Computed maximum zone-centre phonon frequency without LO shift, density and formation energy for crystals of two elements

The table gives the maximum zone-centre phonon frequency without LO shift, density and formation energy of 14 crystals of two elements, all of which I computed at the MACE-MPA-0+D3(BJ) level using MACE.

```
crystal	structure	max. phonon at Γ, no LO shift (cm⁻¹)	density (g/cm³)	formation energy (eV/atom)
HgO	P3_221	553.11	10.7	-0.46
HfO2	rutile	765.43	9.3	-3.76
WSe2	P6_3/mmc	298.42	9.2	-0.59
MoSe2	P6_3/mmc	336.57	6.9	-0.70
HfS2	CdI2 type	333.65	6.2	-1.70
InSb	zinc blende	180.31	5.7	-0.04
ZnO	wurtzite	521.27	5.6	-1.57
InAs	zinc blende	216.95	5.5	-0.18
Sc2Se3	R-3m	288.70	4.7	-1.70
InP	zinc blende	293.60	4.7	-0.18
ZnS	zinc blende	272.22	4.2	-0.87
SiC	zinc blende	761.53	3.2	-0.32
Sc2S3	C2/m	377.46	3.0	-2.01
MgO	wurtzite	529.08	2.8	-2.84
```

Of all entries, HgO has the highest density (10.7 g/cm³) and MgO the lowest (2.8 g/cm³). Sorting the crystals by formation energy reveals no clear pattern in the density. The density increases monotonically in the series InP 4.7 g/cm³, InAs 5.5 g/cm³, InSb 5.7 g/cm³.